The ionisation energy, minimum direct gap and electron affinity of films that contain zinc

The ionisation energy, minimum direct gap and electron affinity of 18 films that contain zinc are shown below. They were computed with GPAW at the HSE06@PBE level. The geometries come from an earlier relaxation with PBE.

```
crystal           crystal structure                     film  ionisation energy (eV)  minimum direct gap (eV)  electron affinity (eV)
ZnSnO3(100)                    C2/m                   18.9 Å                     7.6                      2.3                    5.32
MgZn3O4(11-20)                 P3m1                    8.2 Å                     7.3                      3.4                    3.99
ZnO(100)                   P4_2/mnm                   11.2 Å                     7.2                      2.7                    4.59
Zn3Be3Se2S4(010)                 Cm                    5.6 Å                     6.9                      3.3                    3.58
Zn2SeS(11-20)                  P3m1                    5.9 Å                     6.8                      3.5                    3.34
MgZn2SeS2(100)                I-4m2                    8.0 Å                     6.7                      3.3                    3.43
MgZnSeS(11-20)                 P3m1                    6.1 Å                     6.7                      3.6                    3.11
ZnSiN2(11-20)                   R3m                    6.1 Å                     6.7                      2.7                    3.94
Mg3Zn3Se5S(010)                  Cm                    6.2 Å                     6.6                      3.3                    3.35
Mg2ZnO3(100)                   C2/m                   12.8 Å                     6.6                      4.2                    2.43
Zn2CdSeS2(100)                 Imm2                    6.0 Å                     6.5                      2.8                    3.68
ZnCdSeS(11-20)                  R3m                    8.2 Å                     6.5                      2.6                    3.95
Zn4CdO5(10-10)                    –  14 Å, Cd at the surface                     6.5                      2.0                    4.45
Mg2ZnTe2S(11-20)               P3m1                    8.7 Å                     6.2                      2.7                    3.51
Zn3CdHg2Se6(010)                 Cm                   19.0 Å                     6.0                      1.3                    4.68
Mg2ZnSi3N6(010)                  Cm                    4.6 Å                     6.0                      2.4                    3.61
ZnGeP2(110)                   I-42d                    7.8 Å                     5.8                      1.8                    4.42
ZnSb(010)                      Pbca                    3.9 Å                     4.9                      1.7                    3.48
```

The smallest minimum direct gap is found for Zn3CdHg2Se6(010), with 1.3 eV. The largest is found for Mg2ZnO3(100), with 4.2 eV. Most crystals with a larger electron affinity show a smaller minimum direct gap. Compare MgZn3O4(11-20) and ZnSb(010). The electron affinity is 3.99 eV for MgZn3O4(11-20) and 3.48 eV for ZnSb(010). The minimum direct gap is 3.4 eV for MgZn3O4(11-20) and 1.7 eV for ZnSb(010). So MgZn3O4(11-20) has the larger electron affinity but the larger minimum direct gap. The electron affinity of MgZn2SeS2(100) and ZnSb(010) is nearly the same (3.43 eV and 3.48 eV). Their minimum direct gap values, 3.3 eV and 1.7 eV, are clearly apart. The table holds 7 crystals that contain magnesium. The mean minimum direct gap is 3.3 eV for these and 2.4 eV for the rest.